### Calculated maximum atomic spin moment and maximum gap near the Fermi level of point defects in crystals that contain magnesium

In this round I calculated maximum atomic spin moment and maximum gap near the Fermi level for 13 point defects in crystals that contain magnesium using SIESTA 5.4.2 with PBEsol, and I list the values here. The starting point was a set of structures relaxed earlier with PBE.

\begin{tabular}{lrrrr}
\hline
crystal & crystal structure & defect & max. spin moment of an atom (μB) & max. gap near the Fermi level (eV) \\
\hline
MgHfSi2O7 & C2 & Ga-doped, cell of 33 atoms & 0.135 & 4.619 \\
MgZnSn2O6 & R3 & Al-doped, cell of 40 atoms & 0.157 & 1.851 \\
LiMgH3 & R3c & Mg vacancy, cell of 69 atoms & 0.240 & 3.545 \\
MgZnSe2 & P3m1 & Zn vacancy, cell of 35 atoms & 0.361 & 1.610 \\
MgO & wurtzite & Mg vacancy, cell of 35 atoms & 0.414 & 3.071 \\
Mg2SiGeO6 & Cm & Mg vacancy (6-fold site), cell of 29 atoms & 0.530 & 2.789 \\
Mg5ZnO6 & C2/m & N-doped, cell of 24 atoms & 0.602 & 2.528 \\
MgZnO2 & P-4m2 & N-doped, cell of 32 atoms & 0.637 & 1.143 \\
MgV2O6 & C2/m & O vacancy (5-fold site), cell of 26 atoms & 0.842 & 1.584 \\
MgHfTa2O8 & P2 & Ta vacancy (site 1 of 2), cell of 23 atoms & 0.902 & 3.221 \\
CaMgC4 & Cm & C vacancy (site 4 of 4), cell of 23 atoms & 1.323 & 0.353 \\
MgMnTe2 & P-4m2 & Fe-doped, cell of 32 atoms & 4.325 & 1.046 \\
Mg3MnTe4 & P-4m2 & Sb-doped, cell of 32 atoms & 4.514 & 0.245 \\
\hline
\end{tabular}

Broadly, a crystal with a larger maximum gap near the Fermi level has a smaller maximum atomic spin moment in these results. I note an exception in the Ta vacancy in MgHfTa2O8 compared with the Zn vacancy in MgZnSe2: its maximum gap near the Fermi level is larger (3.221 eV versus 1.610 eV), while its maximum atomic spin moment is larger (0.902 μB versus 0.361 μB). Sb-doped Mg3MnTe4 comes out with the largest maximum atomic spin moment in the table, 4.514 μB, while the smallest maximum atomic spin moment, 0.135 μB, belongs to Ga-doped MgHfSi2O7.